Table 1 gives calculated values of density and effective electron mass for 8 crystals of three elements. The calculations used OFR2 and were run in VASP.

\begin{tabular}{lrrr}
\hline
crystal & structure & density (g/cm³) & electron mass (mₑ) \\
\hline
ScAgS2 & P3m1 & 4.42 & 0.896 \\
NbCoSi & half-Heusler & 6.88 & 0.229 \\
HfAlAu & half-Heusler & 11.17 & 0.385 \\
SnSiO4 & P4\_122 & 2.64 & 0.552 \\
TiAlAu & half-Heusler & 8.20 & 0.724 \\
Cd6SeS5 & P3m1 & 4.96 & 0.120 \\
Sr2CaSe3 & P-3m1 & 4.42 & 0.390 \\
Mg3BN3 & P4/mmm & 2.82 & 0.252 \\
\hline
\end{tabular}

Of the crystals listed, HfAlAu has the highest density, at 11.17 g/cm³. The lowest density belongs to SnSiO4, at 2.64 g/cm³. The table shows no clear relation between the density and the effective electron mass.